This table holds band gaps for 8 crystals of space group R-3m that contain fluorine. The values come from SCAN calculations in GPAW. All calculations use structures relaxed earlier with r2SCAN. No calculation enters the mean atomic mass, which follows from the formula.

| crystal | mean atomic mass (u) | band gap (eV) |
|---|---|---|
| ScHgF4 | 53.6 | 0.00 |
| ScCuF4 | 30.7 | 0.98 |
| NaSbF4 | 36.8 | 4.05 |
| NaAsF4 | 29.0 | 4.22 |
| BaTiF6 | 37.4 | 5.04 |
| Cs2ClF | 80.1 | 5.57 |
| BaGeF6 | 40.5 | 6.77 |
| BaSiF6 | 34.9 | 8.69 |

The band gap is largest for BaSiF6 (8.69 eV) and smallest for ScHgF4 (0.00 eV). No clear trend links mean atomic mass and band gap across these crystals. Averaged over the 3 crystals that contain barium, the band gap is 6.83 eV. The remaining crystals average 2.96 eV.